### Calculated surface energy and electron affinity for films that contain nitrogen

We calculated the surface energy and electron affinity of 11 films that contain nitrogen with PBE, using GPAW 26.7.0. The results are collected in the table.

| crystal | crystal structure | film | surface energy (J/m²) | electron affinity (eV) |
|---|---|---|---|---|
| BN(110) | zinc blende | 16.7 Å | 2.78 | 4.2 |
| GaAlN2(100) | Pmn2_1 | 7.9 Å | 2.09 | 3.6 |
| NbNO(001) | P2_1/c | 7.7 Å | 1.24 | 4.9 |
| ZnGeN2(11-20) | R3m | 6.4 Å | 1.12 | 4.9 |
| MgGeN2(11-20) | P3m1 | 8.1 Å | 1.08 | 4.2 |
| AlCuNCl(11-20) | P3m1 | 4.9 Å | 0.91 | 4.0 |
| ScInN2(110) | P4/mmm | 9.2 Å | 0.88 | 3.8 |
| InBPN(11-20) | R3m | 10.2 Å | 0.82 | 4.5 |
| SrSnN2(100) | P4/nmm | 4.0 Å | 0.71 | 3.0 |
| In2AsN(11-20) | P3m1 | 5.9 Å | 0.37 | 4.6 |
| NaNO2(010) | Imm2 | 11.0 Å | 0.30 | 4.3 |

We found no clear connection between the electron affinity and the surface energy of these crystals.